**Gap between filled and empty levels, defect formation energy and outward shift of the neighbours across point defects in crystals that contain sulfur**

Using VASP at the PBE+D3(BJ) level, we have calculated the gap between filled and empty levels, defect formation energy and outward shift of the neighbours of 15 point defects in crystals that contain sulfur, and the table below sets them side by side.

| crystal | crystal structure | defect | gap between filled and empty levels (eV) | defect formation energy (eV) | mean outward shift of neighbours (Å) |
|---|---|---|---|---|---|
| W2MoSe2S4 | Cm | Se vacancy (next to 1 Mo and 2 W), cell of 26 atoms | 0.5 | 2.8 | −0.030 |
| HfSeS | P3m1 | Se-on-S antisite, cell of 27 atoms | 0.5 | 0.6 | 0.024 |
| WMoTeS3 | Imm2 | S-on-Te antisite, cell of 24 atoms | 0.5 | −1.4 | −0.054 |
| W4MoSe5S5 | Cm | Se-on-S antisite (site 4 of 5), cell of 30 atoms | 0.8 | 0.6 | 0.008 |
| W2Se3S | P3m1 | Se-on-S antisite, cell of 24 atoms | 0.8 | 0.5 | 0.027 |
| Bi2Sb2Se3S3 | R3m | Se vacancy (site 2 of 3), cell of 29 atoms | 0.4 | 1.8 | −0.177 |
| HfS2 | CdI2 type | S vacancy, cell of 26 atoms | 0.0 | 4.0 | 0.309 |
| Sn3SeS5 | P3m1 | S vacancy (site 5 of 5), cell of 35 atoms | 0.5 | 1.8 | 0.014 |
| W3Se2S4 | P3m1 | Se-on-S antisite (site 4 of 4), cell of 36 atoms | 0.7 | 0.6 | 0.029 |
| Mo4Se3S5 | Cm | Se-on-S antisite (site 4 of 5), cell of 24 atoms | 0.7 | 0.5 | 0.022 |
| PtSn2S6 | P-3m1 | Pt vacancy, cell of 35 atoms | 0.3 | 3.8 | −0.152 |
| WTeS | P-6m2 | Te-on-W antisite (next to 6 S), cell of 24 atoms | 0.0 | 4.5 | 0.138 |
| WMo3Se4S4 | P3m1 | S vacancy (site 3 of 4), cell of 35 atoms | 0.1 | 3.4 | 0.007 |
| ZrHf2Se2S4 | C2/m | Se-on-Hf antisite, cell of 27 atoms | 0.8 | 5.2 | −0.003 |
| WMoSe2S2 | P-6m2 | Se-on-Mo antisite, cell of 24 atoms | 0.0 | 5.4 | 0.187 |

In the table, the S vacancy in HfS2 has the largest outward shift of the neighbours and the Se vacancy in Bi2Sb2Se3S3 the smallest, with values of 0.309 Å and −0.177 Å respectively. The outward shift of the neighbours does not appear to follow the gap between filled and empty levels in any clear way across this table. The 3 crystals that contain hafnium have a mean outward shift of the neighbours of 0.110 Å, while the remaining ones average 0.002 Å. We treat the defects as neutral, with energies that refer to exchanging atoms with the pure elements.